Using SIESTA at the PBEsol level, we obtain the minimum direct gaps for 11 crystals of space group C2/m. The table below summarizes them. We take the crystal structures from relaxations carried out beforehand with r2SCAN. Unlike the other columns, the mean atomic mass requires no calculation, since the formula determines it.

| crystal | mean atomic mass (u) | minimum direct gap (eV) |
|---|---|---|
| Al2O3 | 20.39 | 4.91 |
| Sc2O3 | 27.58 | 3.90 |
| La2LuAlO6 | 57.58 | 3.85 |
| NbGaO4 | 37.77 | 3.74 |
| NbAlO4 | 30.65 | 3.74 |
| NbInO4 | 45.29 | 3.72 |
| LuNbO4 | 55.31 | 3.57 |
| Mg2As2O7 | 28.22 | 3.32 |
| Ta8Ag2O21 | 64.49 | 2.30 |
| CdBiS2Br | 93.08 | 1.70 |
| YCu3Bi2O6 | 66.12 | 1.62 |

The minimum direct gap spans a range from 1.62 eV for YCu3Bi2O6 to 4.91 eV for Al2O3. As a rule, though not without exception, the crystals with the higher mean atomic mass show the smaller minimum direct gap.

One exception concerns La2LuAlO6 and Mg2As2O7: La2LuAlO6 has the higher mean atomic mass, 57.58 u compared with 28.22 u, but its minimum direct gap, 3.85 eV, is larger than the 3.32 eV of Mg2As2O7. Averaged over the 3 crystals that contain aluminium, the minimum direct gap is 4.17 eV. For the rest of the table it is 2.98 eV.